## Distance to the site's neighbours, density of states near the Fermi level and change in volume per atom across point defects in crystals that contain nickel

We worked through 7 point defects in crystals that contain nickel in the unnamed code, computing the distance to the site's neighbours, density of states near the Fermi level and change in volume per atom of each with r2SCAN, and the results went into the table below.

```
crystal   crystal structure                      defect  mean distance to neighbours (Å)  DOS within 0.4 eV of the Fermi level (states/eV per atom)  change in volume (%)
Ni3Se4                 C2/m                     12.5% S                            2.382                                                       0.61                 -1.94
Ta2Ni3               P4/nmm   V-doped, cell of 40 atoms                            2.519                                                       0.48                 -0.85
AlNi              CsCl type                    6.25% Hf                            2.552                                                       0.43                  2.48
NiPdGe               P4/nmm                      25% Fe                            2.618                                                       0.34                  1.40
InNi              CsCl type  Zn-doped, cell of 32 atoms                            2.619                                                       0.47                 -1.39
NiCuAgSn                 Pm                      25% In                            2.893                                                       0.40                  3.84
ThInNi                P-62m  Al-doped, cell of 27 atoms                            3.028                                                       0.56                 -1.04
```

The highest density of states near the Fermi level in the table belonged to Ni3Se4 with 12.5% S (0.61 states/eV per atom), and the lowest density of states near the Fermi level belonged to NiPdGe with 25% Fe (0.34 states/eV per atom). On the whole, change in volume per atom and density of states near the Fermi level pulled in opposite directions here. Where the change in volume per atom was larger, the density of states near the Fermi level was mostly lower. An exception we marked was V-doped Ta2Ni3. Its change in volume per atom of -0.85 % was larger than the -1.39 % of Zn-doped InNi, but its density of states near the Fermi level of 0.48 states/eV per atom came out higher than the 0.47 states/eV per atom of Zn-doped InNi.